## Table of mean nearest-neighbour distance and density for crystals that contain germanium

Here are calculated mean nearest-neighbour distance and density for 11 crystals that contain germanium. The calculations were done with vdW-DF-C09 in SIESTA 5.4.2. The mean atomic mass column comes from the chemical formula alone.

| crystal | mean nearest-neighbour distance (Å) | density (g/cm³) | mean atomic mass (u) |
|---|---|---|---|
| GaIn7GeSe7 (P3m1) | 2.6604 | 5.6 | 94 |
| SiGeSn2 (R3m) | 2.6345 | 4.9 | 85 |
| GaGe2SbS5 (P3m1) | 2.6167 | 4.5 | 55 |
| GeSe2 (rutile) | 2.5855 | 5.2 | 77 |
| BaZrAl4Si3Ge (Pm) | 2.5839 | 3.9 | 49 |
| CdGeAs2 (I-42d) | 2.5199 | 5.4 | 84 |
| LaCo2Ge2 (I4/mmm) | 2.5112 | 8.0 | 80 |
| Si4Ge4Sn3Pb (P1) | 2.5013 | 5.1 | 81 |
| CoNiPt2Ge4 (Pm) | 2.3961 | 11.2 | 100 |
| Ge2Sn2C (Cm) | 2.2876 | 5.9 | 79 |
| Si4GeC5 (I-4m2) | 1.9107 | 3.7 | 25 |

I see no clear relation between mean atomic mass and mean nearest-neighbour distance in this table. Mean nearest-neighbour distance ranges from 1.9107 Å for Si4GeC5 up to 2.6604 Å for GaIn7GeSe7.